Using the unnamed code, I obtained the band gap and net spin moment per atom of 9 crystals of space group R3 at the HSE06 level. These calculated values are listed in the table. Before these calculations, I had relaxed all structures with PBE. I obtained the mean atomic mass from the chemical formula alone, not from the calculations.

| crystal | band gap (eV) | mean atomic mass (u) | net moment per atom (μB) |
|---|---|---|---|
| TiMn2SnO6 | 2.76 | 37 | 0.000 |
| CdCuSn2O6 | 0.00 | 51 | 0.100 |
| Cu2GeSnO6 | 0.00 | 41 | 0.200 |
| Ti3InO6 | 0.00 | 35 | 0.300 |
| VAlNi2O6 | 1.77 | 29 | 0.400 |
| Hf2FeCuO6 | 1.43 | 57 | 0.500 |
| TiCo2SnO6 | 3.11 | 38 | 0.600 |
| Ni3SO6 | 3.02 | 30 | 0.600 |
| VCr2AlO6 | 3.25 | 28 | 0.800 |

I observe a general tendency for the band gap to be larger in crystals whose net spin moment per atom is larger, with some exceptions. The trend breaks down for Ti3InO6 relative to TiMn2SnO6. Its net spin moment per atom is larger, at 0.300 μB against 0.000 μB, but its band gap is smaller, at 0.00 eV against 2.76 eV. Averaged over the 3 crystals that contain copper, the band gap is 0.48 eV. For the other crystals the mean is 2.32 eV.